### Computed values of density of states near the Fermi level, volume per atom and formation energy for crystals that contain vanadium

The table below lists the density of states near the Fermi level, volume per atom and formation energy of 7 crystals that contain vanadium, calculated with PBE in SIESTA.

```
crystal     structure  DOS within 0.2 eV of the Fermi level (states/eV per atom)  volume per atom (Å³)  formation energy (eV/atom)
TaV2      cubic Laves                                                        1.4                  15.2                     -0.1085
V3Al2Mo3         Pmm2                                                        1.0                  14.8                     -0.1230
YVCoCu           Amm2                                                        0.8                  17.1                      0.1140
VPt2             Immm                                                        0.7                  14.7                     -0.5591
VMoS5            I4mm                                                        0.7                  30.5                     -0.3001
TiVSi4           Amm2                                                        0.5                  13.8                     -0.4207
Ta3VC4           Cmmm                                                        0.4                  10.8                     -0.6259
```

There is a general tendency for the formation energy to be higher in crystals whose volume per atom is larger. The tendency does not hold for VMoS5 and TaV2. Although the volume per atom of VMoS5 is larger (30.5 Å³, compared with 15.2 Å³), its formation energy of -0.3001 eV/atom is lower than the -0.1085 eV/atom of TaV2. Of the crystals in the table, VMoS5 has the largest volume per atom (30.5 Å³) and Ta3VC4 the smallest (10.8 Å³). A similar volume per atom does not imply a similar formation energy: V3Al2Mo3 (14.8 Å³) and VPt2 (14.7 Å³) have values of the formation energy of -0.1230 eV/atom and -0.5591 eV/atom.